Calculated lattice parameter a, bulk modulus and Young's modulus, crystals of space group Fm-3m that contain niobium

For 8 crystals of space group Fm-3m that contain niobium I ran PBEsol calculations in the unnamed plane-wave code. The table gives the resulting lattice parameter a, bulk modulus and Young's modulus.

```
crystal    a (Å)  bulk modulus (GPa)  Young's modulus (GPa)
NbMo3      6.322               255.7                  291.4
Nb3W       6.471               214.1                  128.9
Ta3Nb      6.558               202.2                  167.0
K2NbRuO6   7.831               192.4                  293.4
SrCaNb2O6  8.001               191.2                  205.2
SrNb2PbO6  8.057               192.9                  160.9
Sr2ScNbO6  8.059               163.8                  243.2
ZrNbF6     8.268               101.9                   77.1
```

Where the bulk modulus is higher, the lattice parameter a is mostly smaller. SrNb2PbO6 and K2NbRuO6 go against this. SrNb2PbO6 has the higher bulk modulus (192.9 GPa against 192.4 GPa), yet its lattice parameter a is larger: 8.057 Å against 7.831 Å. Mean lattice parameter a: 7.987 Å for the 4 crystals that contain oxygen, 6.905 Å for the rest. The lattice parameter a is largest for ZrNbF6, with 8.268 Å, and smallest for NbMo3, with 6.322 Å.